Calculated volume per atom, density and formation energy for crystals that contain indium

Calculated values only: volume per atom, density and formation energy of 12 crystals that contain indium, obtained with UPET at the PET-OMAD-S level. Unlike the other columns, the mean atomic mass needs no calculation, only the formula.

\begin{tabular}{lrrrrr}
\hline
crystal & structure & mean atomic mass (u) & volume per atom (Å³) & density (g/cm³) & formation energy (eV/atom) \\
\hline
InSb & rock salt & 118.3 & 27.4 & 7.16 & 0.005 \\
Ga3InAs4 & P-43m & 78.0 & 24.1 & 5.38 & -0.267 \\
AlIn4As3P2 & R3m & 77.3 & 26.0 & 4.94 & -0.231 \\
In6AsP5 & Pm & 76.6 & 25.9 & 4.92 & -0.200 \\
Al3InAs3P & Pm & 56.4 & 23.4 & 4.00 & -0.381 \\
Al3Ga6InSb2P12 & C2 & 51.2 & 21.5 & 3.95 & -0.240 \\
Ga2InN3 & Cm & 49.4 & 12.7 & 6.47 & -0.380 \\
Ga5InN6 & P3m1 & 45.6 & 12.0 & 6.29 & -0.470 \\
AlGa3InN5 & P1 & 42.1 & 11.9 & 5.86 & -0.640 \\
Sc5In2N7 & Immm & 39.5 & 11.5 & 5.67 & -1.415 \\
Al2InBN4 & Cm & 29.5 & 10.3 & 4.73 & -0.769 \\
Al5InN6 & P-3m1 & 27.8 & 9.0 & 5.14 & -1.057 \\
\hline
\end{tabular}

No clear relation between mean atomic mass and density shows up in this table. At 7.16 g/cm³, the density of InSb is the highest in the set, while Al3Ga6InSb2P12 sits at the bottom with 3.95 g/cm³.